# The band gaps of crystals with the rutile structure

The band gaps of 11 crystals with the rutile structure were calculated with PBEsol by means of VASP. The values are reported in the table below. The geometries had been obtained in advance by relaxation with PBE. It should be borne in mind that the mean atomic mass is determined by the chemical formula alone and was not calculated.

| crystal | mean atomic mass (u) | band gap (eV) |
|---|---|---|
| ZnF2 | 34.5 | 3.31 |
| MnO2 | 29.0 | 0.00 |
| VO2 | 27.6 | 0.00 |
| PbCl2 | 92.7 | 2.99 |
| CdF2 | 50.1 | 2.74 |
| NbO2 | 41.6 | 0.00 |
| TaO2 | 71.0 | 0.00 |
| SnO2 | 50.2 | 0.65 |
| GeO2 | 34.9 | 1.14 |
| Hf2N | 123.7 | 0.00 |
| PbI2 | 153.7 | 1.98 |

For ZnF2 and GeO2 the mean atomic mass is practically the same, 34.5 u against 34.9 u. The band gap, however, is 3.31 eV in the one case and 1.14 eV in the other. No clear relation between the mean atomic mass and the band gap can be discerned in this table.